## Crystals of two elements compared by volume per atom and density

For 10 crystals of two elements, the volume per atom and density were computed at the PBEsol+D4 level with VASP. The table gives the results. No calculation was needed for the mean atomic mass, which follows from the formula.

```
crystal   structure  volume per atom (Å³)  mean atomic mass (u)  density (g/cm³)
AlN       rock salt                   8.2                 20.49             4.18
HfO2         Pca2_1                  10.8                 70.16            10.80
ZnCu      CsCl type                  12.1                 64.46             8.85
AlRh      CsCl type                  12.9                 64.95             8.37
TaSi2        P6_422                  14.1                 79.04             9.29
ZrB       rock salt                  14.2                 51.02             5.96
SrO       rock salt                  16.7                 51.81             5.14
WS2        P6_3/mmc                  17.0                 82.65             8.09
Sn3Se    Cu3Au type                  24.5                108.78             7.36
TlBr      CsCl type                  31.5                142.14             7.50
```

The volume per atom spans from 8.2 Å³ for AlN to 31.5 Å³ for TlBr. Crystals with a larger volume per atom mostly have a higher mean atomic mass as well. ZrB and HfO2 go against this tendency. ZrB has the larger volume per atom (14.2 Å³ against 10.8 Å³), yet its mean atomic mass, 51.02 u, is lower than that of HfO2, 70.16 u. SrO and AlRh do not follow the tendency either. SrO reaches the larger volume per atom of the two (16.7 Å³ against 12.9 Å³), yet its mean atomic mass (51.81 u) is lower than that of AlRh (64.95 u).